Calculated substitution energy and density of states near the Fermi level for point defects in crystals that contain silicon

We calculated the substitution energy and density of states near the Fermi level of 13 point defects in crystals that contain silicon. The method was LDA. The program was CP2K 2026.2. The results are collected in the table below.

| crystal | crystal structure | defect | substitution energy (eV) | DOS within 0.4 eV of the Fermi level (states/eV per atom) |
|---|---|---|---|---|
| TiCoNiSi6 | I4mm | Cu-doped, cell of 36 atoms | 1.5 | 0.302 |
| Si5Ge3C2 | R3m | P-doped, cell of 30 atoms | -1.8 | 0.155 |
| NiSi2 | I4/mmm | Al-doped, −0.75% biaxial strain in the (001) plane, cell of 24 atoms | 3.0 | 0.302 |
| Si5Sn2 | R3m | Sb-doped, cell of 42 atoms | 0.6 | 0.151 |
| Si4Ge3C | R3m | P-doped, cell of 32 atoms | 0.0 | 0.123 |
| Si5Sn | P-3m1 | Al-doped, cell of 36 atoms | 0.4 | 0.095 |
| Si2GeSn | P3m1 | As-doped, cell of 32 atoms | 0.2 | 0.133 |
| NaAlSi | P4/nmm | Ge-doped, cell of 24 atoms | -0.3 | 0.147 |
| CaSi2 | R-3m | Y-doped, cell of 36 atoms | -0.3 | 0.303 |
| Si3Ge2C | P3m1 | As-doped, cell of 24 atoms | 0.0 | 0.143 |
| SiC | Cm | N-doped, cell of 30 atoms | -1.6 | 0.145 |
| CoNi3Si8 | Cmmm | Ge-doped, cell of 24 atoms | 0.7 | 0.209 |
| SiGe3Sn2 | P3m1 | As-doped, cell of 24 atoms | 0.2 | 0.142 |

The density of states near the Fermi level is highest for Y-doped CaSi2. Its value is 0.303 states/eV per atom. The density of states near the Fermi level is lowest for Al-doped Si5Sn. Its value is 0.095 states/eV per atom. Next, compare the density of states near the Fermi level with the substitution energy. In this table, the two show no clear relation.

The defects are neutral. Their energies refer to exchanging atoms with the pure elements.